The table below lists the minimum direct gap, maximum zone-centre phonon frequency without LO shift and formation energy of 15 crystals that contain arsenic, all calculated with PBEsol in the unnamed plane-wave code.

\begin{tabular}{lrrrr}
\hline
crystal & structure & minimum direct gap (eV) & max. phonon at Γ, no LO shift (cm⁻¹) & formation energy (eV/atom) \\
\hline
Al7AsP6 & Cm & 1.66 & 436.63 & -0.5561 \\
Al5SbAs2P2 & Imm2 & 0.97 & 425.19 & -0.3977 \\
Al2GaAs3 & P3m1 & 1.07 & 369.12 & -0.3945 \\
Al3Ga2As5 & R3m & 0.95 & 378.24 & -0.3859 \\
MgGeAsN & P3m1 & 0.99 & 684.05 & -0.3563 \\
Al3In2As3P2 & R3m & 0.83 & 424.41 & -0.3434 \\
Al3SbAsP & Imm2 & 1.12 & 400.27 & -0.3330 \\
Al4SbAs3 & P-43m & 0.65 & 381.67 & -0.3329 \\
Al5Ga2Sb2As5 & R3m & 0.38 & 369.46 & -0.3170 \\
In4AsP3 & P3m1 & 0.28 & 325.77 & -0.1947 \\
Al3B2AsP4 & R3m & 0.66 & 706.90 & -0.1728 \\
Al4Sb3As & R3m & 0.41 & 353.03 & -0.1720 \\
Al2InSb2As & Cm & 0.54 & 336.16 & -0.1688 \\
Al5B2Sb2As5 & R3m & 0.80 & 597.25 & -0.1594 \\
Zn2SiGeAs4 & I-4 & 0.62 & 378.70 & -0.1502 \\
\hline
\end{tabular}

Among these crystals, Al7AsP6 has the largest minimum direct gap, at 1.66 eV, while In4AsP3 has the smallest, at 0.28 eV. A larger minimum direct gap generally goes along with a lower formation energy in this set. An example of an exception is provided by Al5B2Sb2As5 and Al5Ga2Sb2As5. The minimum direct gap is larger for Al5B2Sb2As5 (0.80 eV) than for Al5Ga2Sb2As5 (0.38 eV), but the formation energy is higher for Al5B2Sb2As5, at −0.1594 eV/atom against −0.3170 eV/atom. Another exception is found in Zn2SiGeAs4 and In4AsP3. Here Zn2SiGeAs4 has the larger minimum direct gap, 0.62 eV against 0.28 eV for In4AsP3, while its formation energy of −0.1502 eV/atom is higher than that of In4AsP3, which is −0.1947 eV/atom.